Below are density, formation energy and volume per atom for 12 crystals that contain vanadium. The values come from PET-MAD-S 1.6 calculations run in UPET 0.3.1.

```json
[
  {"crystal": "V3Cu2TeS6 (P-62m)", "density (g/cm³)": 4.952, "formation energy (eV/atom)": -0.7890, "volume per atom (Å³)": 16.764},
  {"crystal": "TaVGe (P3m1)", "density (g/cm³)": 10.437, "formation energy (eV/atom)": 0.0722, "volume per atom (Å³)": 16.150},
  {"crystal": "NbV4Si3 (I4/mcm)", "density (g/cm³)": 5.804, "formation energy (eV/atom)": -0.5491, "volume per atom (Å³)": 13.624},
  {"crystal": "HfTaV4 (R-3m)", "density (g/cm³)": 9.978, "formation energy (eV/atom)": -0.0292, "volume per atom (Å³)": 15.622},
  {"crystal": "Ti2V2Si3Ge (Pmm2)", "density (g/cm³)": 5.167, "formation energy (eV/atom)": -0.3583, "volume per atom (Å³)": 14.240},
  {"crystal": "VPdPt (Pmmn)", "density (g/cm³)": 13.673, "formation energy (eV/atom)": -0.4452, "volume per atom (Å³)": 14.268},
  {"crystal": "TiVC2 (R-3m)", "density (g/cm³)": 5.336, "formation energy (eV/atom)": -0.8291, "volume per atom (Å³)": 9.555},
  {"crystal": "La2VMoN4 (P-6m2)", "density (g/cm³)": 8.003, "formation energy (eV/atom)": -0.9626, "volume per atom (Å³)": 12.468},
  {"crystal": "Hf2NbVN4 (P-6m2)", "density (g/cm³)": 10.963, "formation energy (eV/atom)": -1.5749, "volume per atom (Å³)": 10.543},
  {"crystal": "V2WCN2 (P3m1)", "density (g/cm³)": 9.735, "formation energy (eV/atom)": -0.8887, "volume per atom (Å³)": 9.261},
  {"crystal": "Zr2NbVSi4 (Pmmm)", "density (g/cm³)": 5.588, "formation energy (eV/atom)": -0.3523, "volume per atom (Å³)": 16.294},
  {"crystal": "V3Ir (Pm-3n)", "density (g/cm³)": 10.674, "formation energy (eV/atom)": -0.5535, "volume per atom (Å³)": 13.420}
]
```

The table shows a tendency: a higher formation energy goes mostly with a larger volume per atom. Ti2V2Si3Ge and V3Cu2TeS6 go against this. Ti2V2Si3Ge has the higher formation energy (−0.3583 eV/atom against −0.7890 eV/atom), yet its volume per atom is smaller: 14.240 Å³ against 16.764 Å³. V3Cu2TeS6 has the largest volume per atom in the table, 16.764 Å³. V2WCN2 has the smallest, 9.261 Å³. Of the crystals listed, 3 contain nitrogen. For them the volume per atom averages 10.757 Å³. The remaining crystals average 14.437 Å³.